The table below lists the Fermi velocity and density of 7 crystals that contain germanium, as calculated with r2SCAN in VASP.

```
crystal            mean Fermi velocity (×10⁵ m/s)  density (g/cm³)
NiIrSiGe (Pmm2)                              5.71            11.04
Ru2SiGe (Heusler)                            9.13             9.63
ZrTaGe2 (P4/mmm)                             4.89             9.11
Mo2SiGe (Cmmm)                               5.59             8.16
V2GeSn (P3m1)                                3.67             6.37
Ti2SiGe (Immm)                               3.68             5.35
SrGeCO (P3m1)                                2.01             4.07
```

Of the crystals listed, NiIrSiGe has the highest density (11.04 g/cm³), while SrGeCO has the lowest density (4.07 g/cm³). A tendency can be seen in the table: where the density is higher, the Fermi velocity is usually higher too. The trend does not hold for NiIrSiGe and Ru2SiGe: although NiIrSiGe has the higher density of the two (11.04 g/cm³ against 9.63 g/cm³), its Fermi velocity of 5.71 ×10⁵ m/s is lower than the 9.13 ×10⁵ m/s of Ru2SiGe.